**Results for crystals that contain chlorine: density and band gap**

For 9 crystals that contain chlorine, the density and band gap were calculated with PBEsol using the unnamed plane-wave code. The results are tabulated below.

\begin{tabular}{lrrr}
\hline
crystal & structure & density (g/cm³) & band gap (eV) \\
\hline
Zn6As3BrCl2 & P31m & 4.444 & 0.00 \\
Cs2WBr3Cl3 & R-3m & 4.743 & 0.00 \\
La5Pb3Cl & P6\_3/mcm & 8.220 & 0.00 \\
Cd2SbCl & R3m & 4.911 & 0.00 \\
LiBiPCl & Pmn2\_1 & 5.122 & 0.56 \\
Sc2Cl3F3 & P-6m2 & 3.396 & 2.04 \\
LaCl3 & Fm-3m & 4.755 & 2.62 \\
PbCl2 & fluorite & 5.562 & 3.24 \\
BaSrIClF2 & Pm & 4.831 & 4.28 \\
\hline
\end{tabular}

The density and the band gap did not follow each other in any clear way here.